## Calculated band gap on the k-point mesh and maximum atomic spin moment of crystals that contain oxygen

Calculations with r2SCAN in VASP 6.6.1 gave the band gap on the k-point mesh and maximum atomic spin moment of 9 crystals that contain oxygen. The table shows the results. These calculations start from structures relaxed beforehand with PBE+U. A gap below 0.1 eV counts as zero. Unlike the other columns, the mean atomic mass is not computed. It is fixed by the formula.

| crystal | mean atomic mass (u) | gap on the k-point mesh (eV) | max. spin moment of an atom (μB) |
|---|---|---|---|
| NaTlNiO2 (P2_1/c) | 63.61 | 0.9 | 1.56 |
| BaLuCr2O6 (P1) | 51.23 | 0.0 | 2.73 |
| Sr4Mn2TlO9 (Fmm2) | 50.55 | 0.0 | 3.27 |
| Sr3CrO5 (I4/mcm) | 43.87 | 1.3 | 1.80 |
| La3TiCr5O14 (P321) | 41.24 | 0.8 | 2.85 |
| V2FeCu3O6 (C2/m) | 37.03 | 0.0 | 4.07 |
| Fe2NiAs2O8 (P2_1/c) | 34.48 | 0.5 | 3.65 |
| K2VOF5 (C2/c) | 26.68 | 3.1 | 0.00 |
| NaLi4CrO4 (Pmmn) | 16.67 | 0.8 | 2.73 |

In most cases, a larger maximum atomic spin moment comes with a smaller band gap on the k-point mesh. Fe2NiAs2O8 and BaLuCr2O6 go against this trend. Fe2NiAs2O8 has the larger maximum atomic spin moment of the two, 3.65 μB against 2.73 μB. Yet its band gap on the k-point mesh is larger: 0.5 eV against 0.0 eV.